## Results for crystals of space group P-6m2: density of states near the Fermi level, net spin moment per atom and Fermi velocity

Listed below are 10 crystals of space group P-6m2 together with their density of states near the Fermi level, net spin moment per atom and Fermi velocity. Each value comes from a calculation with r2SCAN in VASP 6.6.1. The crystal structures had been relaxed with PBEsol before these calculations were run.

<table>
<tr><th>crystal</th><th>DOS within 0.2 eV of the Fermi level (states/eV per atom)</th><th>net moment per atom (μB)</th><th>mean Fermi velocity (×10⁵ m/s)</th></tr>
<tr><td>ZnFeO2</td><td>0.687</td><td>1.0</td><td>1.7</td></tr>
<tr><td>Cr2SbTe</td><td>0.328</td><td>1.7</td><td>4.8</td></tr>
<tr><td>Co2NiRu</td><td>0.964</td><td>1.1</td><td>3.0</td></tr>
<tr><td>FeNiPt2</td><td>0.712</td><td>1.1</td><td>4.6</td></tr>
<tr><td>Fe2SbTe</td><td>0.889</td><td>0.9</td><td>2.8</td></tr>
<tr><td>ZnCoO2</td><td>0.391</td><td>0.8</td><td>1.4</td></tr>
<tr><td>CoCu2Ag</td><td>0.532</td><td>0.5</td><td>5.4</td></tr>
<tr><td>Al3Co</td><td>0.510</td><td>0.2</td><td>4.6</td></tr>
<tr><td>Mn2SbAs</td><td>0.491</td><td>1.6</td><td>4.8</td></tr>
<tr><td>Fe3Pd</td><td>0.902</td><td>2.2</td><td>2.8</td></tr>
</table>

Of the crystals in the table, Fe3Pd has the largest net spin moment per atom, at 2.2 μB, and Al3Co has the smallest, at 0.2 μB. In this table, the net spin moment per atom and the density of states near the Fermi level show no clear relation to each other. Averaged over the 4 crystals that contain cobalt, the net spin moment per atom is 0.7 μB, compared with 1.4 μB for the rest.